Calculations with PET-OMat-S+D3(BJ) in UPET gave the defect formation energy and maximum shift of a host atom of the 14 point defects in crystals that contain sulfur listed here.

| crystal | crystal structure | defect | defect formation energy (eV) | max. shift of a host atom (Å) |
|---|---|---|---|---|
| Mo4SeS7 | P3m1 | Se-on-Mo antisite (site 2 of 4), cell of 48 atoms | 5.822 | 0.1 |
| Mo4TeSe4S3 | Pm | Mo vacancy (next to 3 S, 1 Se and 2 Te), cell of 23 atoms | 4.386 | 0.2 |
| W4Se7S | P3m1 | S-on-W antisite (site 4 of 4), cell of 36 atoms | 4.074 | 0.1 |
| WSeS | P-6m2 | S vacancy (site 2 of 2), cell of 47 atoms | 3.789 | 0.0 |
| HfSeS | P-3m1 | Se vacancy, cell of 23 atoms | 3.482 | 0.0 |
| Sn2SeS3 | C2/m | S-on-Sn antisite (site 3 of 3), cell of 24 atoms | 2.798 | 0.3 |
| W2MoTeS5 | Cm | S interstitial, cell of 28 atoms | 2.518 | 1.6 |
| BiSCl | Pnma | Bi interstitial, cell of 25 atoms | 1.920 | 1.4 |
| WMoS4 | P-6m2 | Mo interstitial, −3% biaxial strain in the (0001) plane, cell of 25 atoms | 1.682 | 0.9 |
| SbSI | Pnma | Sb-on-S antisite, cell of 24 atoms | 1.584 | 0.3 |
| MoSeS | P-3m1 | Mo interstitial, cell of 25 atoms | 0.793 | 0.1 |
| Mg3CdS4 | Pm-3m | Li interstitial, cell of 33 atoms | 0.283 | 0.3 |
| Ga2SeS | P-6m2 | S-on-Se antisite, cell of 32 atoms | -0.361 | 0.0 |
| WMoSeS3 | P3m1 | Li interstitial, cell of 25 atoms | -1.375 | 0.1 |

The highest defect formation energy was calculated for the Se-on-Mo antisite in Mo4SeS7, at 5.822 eV, and the lowest defect formation energy for the Li interstitial in WMoSeS3, at -1.375 eV. Between the defect formation energy and the maximum shift of a host atom, the table revealed no consistent tendency. The defects were taken as neutral, and their energies were given for atoms exchanged with the pure elements.